## Computed minimum direct gap and electron affinity for sheets that contain selenium

Below are the minimum direct gap and electron affinity of 13 sheets that contain selenium, obtained from r2SCAN+rVV10 calculations in VASP 6.6.1. Structural relaxation preceded these calculations and used PBEsol.

| crystal | minimum direct gap (eV) | electron affinity (eV) |
|---|---|---|
| Sn2TeSe | 0.800 | 3.3 |
| In2Se3 | 0.991 | 5.8 |
| Sb2Se3 | 1.011 | 4.8 |
| BiSb3Se6 | 1.086 | 4.8 |
| BiSbSe3 | 1.275 | 4.9 |
| Bi4Se3S3 | 1.292 | 3.6 |
| ZrSe2 | 1.398 | 5.2 |
| MoTeSe | 1.477 | 3.7 |
| Bi2Se3 | 1.546 | 5.0 |
| TaNbSe2S2I4 | 1.678 | 3.7 |
| HfSe2 | 1.778 | 5.0 |
| InSe | 2.490 | 3.6 |
| GaSe | 2.705 | 3.5 |

Among these crystals, the electron affinity is largest for In2Se3 (5.8 eV) and smallest for Sn2TeSe (3.3 eV). The electron affinity and the minimum direct gap show no clear relation in this table.